## Change in volume per atom, distance to the site's neighbours and maximum gap near the Fermi level of point defects in crystals that contain carbon

For 9 point defects in crystals that contain carbon, the table gives the change in volume per atom, distance to the site's neighbours and maximum gap near the Fermi level as obtained from r2SCAN calculations carried out with the unnamed code.

| crystal | crystal structure | defect | change in volume (%) | mean distance to neighbours (Å) | max. gap near the Fermi level (eV) |
|---|---|---|---|---|---|
| CdCN2 | R-3m | 12.5% Ga | -2.67 | 2.152 | 2.129 |
| Ge3C5 | P-43m | B-doped, cell of 64 atoms | -1.60 | 1.740 | 1.387 |
| SnC | P6_3mc | 4.17% Ga | -0.93 | 2.087 | 1.021 |
| MgCN2 | P6_3/mmc | 5.56% B | 0.15 | 1.324 | 4.070 |
| C | P6_3/mmc | N-doped, cell of 72 atoms | 0.25 | 1.596 | 3.466 |
| SiC | R3m | 3.12% Ga | 0.60 | 1.993 | 1.913 |
| Si4GeC5 | R3m | Bi-doped, cell of 40 atoms | 3.37 | 2.162 | 1.769 |
| Si7C | Pmm2 | Al-doped, cell of 32 atoms | 4.30 | 2.433 | 0.214 |
| Na2MgC2O6 | R-3 | P-doped, cell of 44 atoms | 7.18 | 1.758 | 2.050 |

Of the crystals listed, Al-doped Si7C has the largest distance to the site's neighbours, 2.433 Å, and MgCN2 with 5.56% B the smallest, 1.324 Å. As a rule, though not always, a crystal with a larger distance to the site's neighbours has a smaller maximum gap near the Fermi level. CdCN2 with 12.5% Ga and B-doped Ge3C5 show that the rule can fail. The distance to the site's neighbours is larger for CdCN2 with 12.5% Ga (2.152 Å) than for B-doped Ge3C5 (1.740 Å), whereas the maximum gap near the Fermi level is larger for CdCN2 with 12.5% Ga (2.129 eV) than for B-doped Ge3C5 (1.387 eV).